## Work function and density of states near the Fermi level calculated for films with (110) faces

The table contains 8 films with (110) faces together with their work function and density of states near the Fermi level, which were calculated with PBE in GPAW. For the geometry, structures that had previously been relaxed with PBEsol were used.

| crystal | crystal structure | film | work function (eV) | DOS within 0.2 eV of the Fermi level (states/eV per atom) |
|---|---|---|---|---|
| CdSe(110) | rock salt | 9.9 Å | 4.85 | 0.20 |
| Cu(110) | fcc | 11.3 Å | 4.03 | 0.27 |
| LaC2(110) | I4/mmm | 13.8 Å | 2.40 | 0.31 |
| Al2Cu(110) | – | 12 Å, Al at the surface | 4.41 | 0.34 |
| ZrSi2(110) | Cmcm | 7.1 Å | 3.10 | 0.39 |
| PtSn4(110) | Ccce | 5.6 Å | 4.29 | 0.40 |
| Nb3VC4(110) | – | 13 Å, V at the surface | 4.26 | 0.52 |
| Ti2N(110) | I4_1/amd | 5.8 Å | 3.25 | 1.00 |

Ti2N(110) came out with the highest density of states near the Fermi level, 1.00 states/eV per atom, and CdSe(110) with the lowest density of states near the Fermi level, 0.20 states/eV per atom. No clear relation between work function and density of states near the Fermi level could be seen in this table.